For 6 sheets that contain oxygen, the table reports work function and density of states near the Fermi level as obtained from calculations with r2SCAN+D3(BJ). These calculations were carried out in GPAW 26.7.0.

```
crystal,form,work function (eV),DOS within 0.2 eV of the Fermi level (states/eV per atom)
In2O,"turned 180°, In over In",4.25,0.1
IrO2,"parallel, O over O",6.60,0.8
TiClO,2 layers,5.17,0.5
CoO2,3 layers,8.04,0.7
TiBrO,2 layers,4.84,0.5
CuO2,4 layers,7.82,1.0
```

Of the crystals listed, CuO2 has the highest density of states near the Fermi level, at 1.0 states/eV per atom. The lowest density of states near the Fermi level belongs to In2O, at 0.1 states/eV per atom. Where the density of states near the Fermi level is higher, the work function is usually larger as well. One exception concerns IrO2 and CoO2. Of the two, IrO2 has the higher density of states near the Fermi level, at 0.8 states/eV per atom compared with 0.7 states/eV per atom. Its work function of 6.60 eV is nevertheless smaller than the 8.04 eV found for CoO2.